For 15 crystals that contain gallium, density and mean nearest-neighbour distance were calculated with MACE-MPA-0+D3(BJ) in MACE 0.3.16. The table sums up what came out. The mean atomic mass in the table is not a calculated result. It follows directly from the formula.

```
crystal,structure,mean atomic mass (u),density (g/cm³),mean nearest-neighbour distance (Å)
Ga2In3As5,Cm,85.85,5.410,2.52
GaAlSb2,R3m,85.06,4.900,2.66
Ga3InSeS3,P3m1,62.39,4.319,2.43
Ba2GaIn3O8,P3,58.35,5.180,2.09
GaInS3,R3c,56.14,4.650,2.40
Ga2CdS4,spinel,54.30,4.548,2.46
GaS,R-3m,50.89,3.830,2.34
Ga2PN,Pmn2_1,46.11,4.998,2.06
AlGa6InN8,Cm,42.01,5.929,1.94
Y2AlGaN4,Cmmm,41.32,5.482,2.10
Ga2O3,R3m,37.49,5.985,1.95
CaGa4O7,C2/c,35.91,4.333,1.88
Sc2GaN3,P-3m1,33.61,5.273,2.18
GaAlN2,Pmn2_1,31.18,4.734,1.91
GaAl3N4,Pm-3m,25.84,5.044,2.04
```

The mean nearest-neighbour distance is largest for GaAlSb2, at 2.66 Å, and smallest for CaGa4O7, at 1.88 Å. In most cases a larger mean nearest-neighbour distance goes along with a higher mean atomic mass. The trend breaks for Sc2GaN3 and AlGa6InN8. With 2.18 Å against 1.94 Å, the mean nearest-neighbour distance of Sc2GaN3 is larger, while its mean atomic mass of 33.61 u is lower than the 42.01 u of AlGa6InN8. One caveat: not all of these crystals are known to be makeable, and calculations of this kind do not settle that. Some are paper-only.